This table lists defect formation energy and maximum gap near the Fermi level for 17 point defects in crystals that contain tellurium. All values were calculated with rVV10 in VASP.

| crystal | crystal structure | defect | defect formation energy (eV) | max. gap near the Fermi level (eV) |
|---|---|---|---|---|
| GeBiSbTe4 | R-3m | Ge vacancy (site 2 of 2), cell of 41 atoms | 1.070 | 0.396 |
| W3MoTeSe7 | Cm | Se vacancy (site 5 of 7), cell of 23 atoms | 2.966 | 0.452 |
| W4Te3Se5 | Cm | Se vacancy (site 3 of 5), cell of 23 atoms | 2.918 | 0.396 |
| MoTeS | Cm | S vacancy (site 2 of 3), cell of 26 atoms | 2.957 | 0.358 |
| Ge4Te2SeS | Pm | Te-on-Se antisite, cell of 32 atoms | 0.354 | 0.621 |
| GeBi3SbTe7 | P3m1 | O interstitial, cell of 37 atoms | -0.661 | 0.396 |
| Ge4SnTe4S | R3m | H interstitial, cell of 31 atoms | 1.244 | 0.612 |
| GeSb2Te2Se2 | – | Ge vacancy, sheet, cell of 27 atoms | 1.093 | 0.611 |
| Ge4SnTe4Se | R3m | Ge vacancy (site 4 of 4), cell of 29 atoms | 0.914 | 0.785 |
| ThTe2I2 | C2/m | Te vacancy (site 2 of 2), cell of 29 atoms | 0.581 | 0.652 |
| Ge2As2Te5 | P-3m1 | Te-on-As antisite, cell of 36 atoms | 0.675 | 0.288 |
| Ge3SnTeSe3 | Pm | Sn vacancy, cell of 31 atoms | 1.488 | 0.377 |
| WMoTeSe3 | Cm | O interstitial, cell of 25 atoms | 0.070 | 0.300 |
| HfTiGe2Te8 | Cm | Te vacancy (site 1 of 8), cell of 35 atoms | 1.704 | 0.325 |
| WMo3Te7Se | P3m1 | Te vacancy (site 1 of 7), cell of 35 atoms | 1.847 | 0.222 |
| WMoTe3S | P3m1 | Cu interstitial, cell of 25 atoms | 1.302 | 0.227 |
| Mo2TeSeS2 | P3m1 | S-on-Se antisite, cell of 24 atoms | -0.558 | 0.265 |

Knowing the defect formation energy of a crystal here says little about its maximum gap near the Fermi level. Each defect energy assumes exchange of atoms with the pure elements. No charged defects are considered.